## Formation energy, Debye temperature, longitudinal speed of sound and Poisson's ratio for a set of crystals that contain bismuth

For 8 crystals that contain bismuth, the table gives formation energy, Debye temperature, longitudinal speed of sound and Poisson's ratio as calculated with PBEsol in the unnamed code.

```
crystal        structure  formation energy (eV/atom)  elastic Debye temperature (K)  longitudinal speed of sound (km/s)  Poisson's ratio
LaScFeBiO6            R3                     -2.3950                          405.5                                 5.3           0.2934
SrBiSbO6            P312                     -1.6854                          343.5                                 4.8           0.2977
Bi2SeO6             Ccce                     -1.0785                          326.8                                 4.7           0.3302
ZnBi2O6           Pmn2_1                     -0.8804                          324.8                                 4.3           0.2913
YNiBi       half-Heusler                     -0.7315                          292.2                                 4.3           0.2464
MgCuBi      half-Heusler                     -0.1322                          247.3                                 3.7           0.2825
AlGa3Bi3P           Pmm2                     -0.0004                          209.1                                 3.5           0.2906
LiBiPCl           Pmn2_1                     -0.8116                          222.8                                 3.3           0.2429
```

AlGa3Bi3P has the highest formation energy, -0.0004 eV/atom, and LaScFeBiO6 the lowest, -2.3950 eV/atom. The Debye temperature mostly falls as the formation energy rises: a higher formation energy tends to mean a lower Debye temperature. Against this tendency, YNiBi has a higher formation energy than LiBiPCl (-0.7315 eV/atom against -0.8116 eV/atom) and yet a higher Debye temperature (292.2 K against 222.8 K). Averaged over the 4 crystals that contain oxygen, the formation energy is -1.5098 eV/atom, against -0.4189 eV/atom for the others.